The substitution energy and maximum gap near the Fermi level of point defects in crystals that contain gallium

We look at 12 point defects in crystals that contain gallium in this table. The columns hold the substitution energy and maximum gap near the Fermi level. Every value was calculated with Quantum ESPRESSO 7.5 using PBE.

```json
[
  {"crystal": "Ga3As2P", "crystal structure": "Cm", "defect": "Ge-doped, cell of 36 atoms", "substitution energy (eV)": 1.37, "max. gap near the Fermi level (eV)": 0.47},
  {"crystal": "GaP", "crystal structure": "I-4m2", "defect": "Ge-doped, +2.4% biaxial strain in the (001) plane, cell of 32 atoms", "substitution energy (eV)": 1.51, "max. gap near the Fermi level (eV)": 1.02},
  {"crystal": "AlGa3AsP3", "crystal structure": "Amm2", "defect": "In-doped, cell of 32 atoms", "substitution energy (eV)": 0.93, "max. gap near the Fermi level (eV)": 1.02},
  {"crystal": "InGaZnO4", "crystal structure": "R3m", "defect": "Mg-doped, cell of 28 atoms", "substitution energy (eV)": -2.58, "max. gap near the Fermi level (eV)": 1.37},
  {"crystal": "Ga6AsP5", "crystal structure": "R3", "defect": "Al-doped, cell of 24 atoms", "substitution energy (eV)": -0.41, "max. gap near the Fermi level (eV)": 1.22},
  {"crystal": "AlGaCu2S4", "crystal structure": "I-4", "defect": "Ge-doped, cell of 32 atoms", "substitution energy (eV)": 2.66, "max. gap near the Fermi level (eV)": 0.41},
  {"crystal": "GaIn3O6", "crystal structure": "R3", "defect": "Al-doped, cell of 40 atoms", "substitution energy (eV)": -2.68, "max. gap near the Fermi level (eV)": 1.26},
  {"crystal": "GaAlN2", "crystal structure": "Cm", "defect": "C-doped, cell of 36 atoms", "substitution energy (eV)": 4.06, "max. gap near the Fermi level (eV)": 2.40},
  {"crystal": "GaAlAs2", "crystal structure": "R3m", "defect": "In-doped, cell of 28 atoms", "substitution energy (eV)": 0.31, "max. gap near the Fermi level (eV)": 0.66},
  {"crystal": "Al2GaN3", "crystal structure": "Pm", "defect": "In-doped, cell of 24 atoms", "substitution energy (eV)": 1.65, "max. gap near the Fermi level (eV)": 2.51},
  {"crystal": "GaN", "crystal structure": "wurtzite", "defect": "O-doped, cell of 36 atoms", "substitution energy (eV)": -0.87, "max. gap near the Fermi level (eV)": 1.48},
  {"crystal": "Rb2KGaF6", "crystal structure": "Fm-3m", "defect": "Tl-doped, cell of 40 atoms", "substitution energy (eV)": 2.42, "max. gap near the Fermi level (eV)": 4.72}
]
```

In this set, Tl-doped Rb2KGaF6 has the largest maximum gap near the Fermi level: 4.72 eV. Ge-doped AlGaCu2S4 lies at the other end, with 0.41 eV. In this table, knowing the substitution energy of a crystal tells you little about its maximum gap near the Fermi level. The two are not clearly linked. Compare two groups. Group one: the 4 crystals that contain arsenic, with a mean maximum gap near the Fermi level of 0.84 eV. Group two: the rest, with 1.90 eV. The defect energies refer to exchange of atoms with the pure elements. The defects themselves are neutral.